The table below lists the maximum shift of a host atom, defect formation energy and outward shift of the neighbours of 15 point defects in crystals that contain bismuth, which I calculated with PET-MAD-S 1.6 in UPET.

```
crystal	crystal structure	defect	max. shift of a host atom (Å)	defect formation energy (eV)	mean outward shift of neighbours (Å)
Ga2InBi3	P3m1	Bi vacancy (next to 3 Ga and 1 In), cell of 23 atoms	3.25	1.8	-0.8
Au2Bi	cubic Laves	Bi-on-Au antisite, cell of 24 atoms	0.17	0.9	0.1
Zr5Bi3As	P6_3/mcm	As vacancy, cell of 35 atoms	0.23	1.6	-0.1
Al2BiSb	P-4m2	Al vacancy, cell of 31 atoms	0.36	2.2	-0.3
La4BiSb3	Pm-3m	Bi-on-Sb antisite, cell of 32 atoms	0.04	0.5	0.0
BiSb7	R3m	Sb vacancy (site 2 of 3), cell of 31 atoms	0.15	1.5	-0.1
Bi5SbTe8Se	–	Bi-on-Te antisite (site 2 of 8), sheet, cell of 30 atoms	0.17	0.7	-0.1
LuPtBi	half-Heusler	Bi-on-Pt antisite, cell of 24 atoms	0.23	5.0	0.2
TlBi2	P6/mmm	Bi-on-Tl antisite, cell of 36 atoms	0.08	0.6	0.0
CuBiTeO	P4/nmm	Te-on-Bi antisite, cell of 32 atoms	0.12	2.3	-0.1
Al4Bi2SbP	P3m1	P vacancy, cell of 31 atoms	0.91	3.7	-0.3
PdBi	NiAs type	Pd-on-Bi antisite, cell of 32 atoms	0.06	0.6	0.0
BiSb3Te2Se4	–	Se vacancy (site 2 of 4), sheet, cell of 19 atoms	0.24	1.4	-0.1
BiSbSe3	–	Sb vacancy, sheet, cell of 34 atoms	0.19	1.8	0.1
Cu2SnBi	P-6m2	Bi-on-Sn antisite, cell of 32 atoms	0.05	0.2	0.1
```

Of all entries, the Bi-on-Pt antisite in LuPtBi comes out with the highest defect formation energy (5.0 eV). The lowest defect formation energy is that of the Bi-on-Sn antisite in Cu2SnBi, at 0.2 eV. As a rule in this table, a higher defect formation energy goes together with a larger maximum shift of a host atom. One pair that does not fit is the Te-on-Bi antisite in CuBiTeO (defect formation energy 2.3 eV, maximum shift of a host atom 0.12 Å) and the Se vacancy in BiSb3Te2Se4 (defect formation energy 1.4 eV, maximum shift of a host atom 0.24 Å). The defect formation energy of the Te-on-Bi antisite in CuBiTeO is higher, and still its maximum shift of a host atom is smaller. The defects are neutral, and their energies are for atoms exchanged with the pure elements.